Values of density of states near the Fermi level and volume per atom for a set of crystals that contain tin

Here are 13 crystals that contain tin with their density of states near the Fermi level and volume per atom, calculated with r2SCAN using VASP. The average atomic mass column needs no calculation beyond the formula itself.

| crystal | DOS within 0.2 eV of the Fermi level (states/eV per atom) | mean atomic mass (u) | volume per atom (Å³) |
|---|---|---|---|
| NiCu2Sn (P-6m2) | 0.579 | 76 | 15.7 |
| NbSnPb2O6 (I4/m) | 0.571 | 72 | 13.6 |
| CdSnAs2 (R-3m) | 0.534 | 95 | 22.8 |
| Al5GeSn2 (P3m1) | 0.376 | 56 | 22.6 |
| InAuSn3 (Cc) | 0.355 | 134 | 25.2 |
| Na2AuSn (F-43m) | 0.348 | 90 | 21.1 |
| In3Cu4Sn (Pmm2) | 0.308 | 90 | 17.7 |
| CuAgSn (I4/mmm) | 0.304 | 97 | 18.4 |
| AgAu2Sn (Amm2) | 0.261 | 155 | 19.1 |
| Cd4SnSe5 (R-3m) | 0.105 | 96 | 23.8 |
| Ge3Sn2C (P3m1) | 0.094 | 78 | 22.5 |
| Ge5Sn4Pb (R3m) | 0.092 | 105 | 29.5 |
| Si2GeSnC2 (I-4m2) | 0.079 | 45 | 15.4 |

As far as this table goes, knowing the density of states near the Fermi level tells you little about the volume per atom. NiCu2Sn has the highest density of states near the Fermi level in the table, at 0.579 states/eV per atom, and Si2GeSnC2 the lowest, at 0.079 states/eV per atom.